Listed: 7 crystals of two elements, with their density, density of states near the Fermi level and volume per atom from LDA calculations in GPAW 26.7.0. Mean atomic mass: taken from the formula, not from the calculations.

```
crystal,structure,density (g/cm³),mean atomic mass (u),DOS within 0.2 eV of the Fermi level (states/eV per atom),volume per atom (Å³)
FeCu,P4/mmm,9.128,59.70,0.99,10.86
NiAs,NiAs type,8.207,66.81,0.55,13.52
NbSe2,CdI2 type,6.914,83.62,0.52,20.08
Ga2Re,P6_3/mmc,11.586,108.55,0.34,15.56
MnW3,R-3m,17.637,151.61,0.80,14.28
InAu2,I4/mcm,14.193,169.59,0.27,19.84
BaBi3,Cu3Au type,10.038,191.07,0.54,31.61
```

BaBi3 has the largest volume per atom in the table, 31.61 Å³, and FeCu the smallest, 10.86 Å³. In most cases, the crystal with the larger volume per atom also has the higher mean atomic mass. This does not hold for NbSe2 and MnW3. The volume per atom of NbSe2, 20.08 Å³, exceeds the 14.28 Å³ of MnW3, but the mean atomic mass of NbSe2 is lower: 83.62 u against 151.61 u.